The following table gives surface energy, density of states near the Fermi level, work function and mean nearest-neighbour distance for 6 films that contain nitrogen. The values were obtained with LDA, as implemented in GPAW.

| crystal | crystal structure | film | surface energy (J/m²) | DOS within 0.2 eV of the Fermi level (states/eV per atom) | work function (eV) | mean nearest-neighbour distance (Å) |
|---|---|---|---|---|---|---|
| ZrTiN2(110) | P4/mmm | 6.6 Å | 1.661 | 0.44 | 2.72 | 2.117 |
| ZrN(10-10) | NiAs type | 5.5 Å | 2.484 | 0.47 | 3.67 | 2.169 |
| TiN(001) | rock salt | 4.2 Å | 1.771 | 0.54 | 3.07 | 2.026 |
| TaN(11-20) | WC type | 5.8 Å | 3.572 | 0.57 | 4.61 | 2.084 |
| HfTiN2(11-20) | P-6m2 | 7.5 Å | 3.180 | 0.61 | 4.06 | 2.051 |
| WN(11-20) | WC type | 7.1 Å | 2.303 | 0.62 | 4.78 | 2.101 |

In general, the work function is larger where the density of states near the Fermi level is higher. TiN(001) and ZrN(10-10) run against this tendency. The density of states near the Fermi level is 0.54 states/eV per atom for TiN(001) and 0.47 states/eV per atom for ZrN(10-10), but the work function of TiN(001), 3.07 eV, is smaller than that of ZrN(10-10), 3.67 eV.